For 9 crystals of space group R3m, the mean nearest-neighbour distance and minimum direct gap were calculated with RPBE+D3, using VASP 6.6.1. The values are collected below. The mean atomic mass is read off the formula, so it does not depend on the calculations.

```
crystal    mean atomic mass (u)  mean nearest-neighbour distance (Å)  minimum direct gap (eV)
BiSbTe2Se                 133.0                               3.0009                      0.5
InAlSb2                    96.3                               2.7254                      0.4
In2O3                      55.5                               2.1591                      0.8
BiSbTeSe2                 123.3                               2.9251                      0.5
GaAlSb2                    85.1                               2.6808                      0.3
GaAlAs2                    61.6                               2.4700                      0.9
GaAlP2                     39.7                               2.3709                      1.9
Ga2TeSe                    86.5                               2.5252                      0.4
Al2TeSe                    65.1                               2.5621                      1.3
```

Sorting by mean atomic mass roughly sorts by mean nearest-neighbour distance as well, in the same direction. In2O3 and GaAlP2 go the other way. Although the mean atomic mass of In2O3 is higher (55.5 u versus 39.7 u), its mean nearest-neighbour distance of 2.1591 Å is smaller than the 2.3709 Å found for GaAlP2.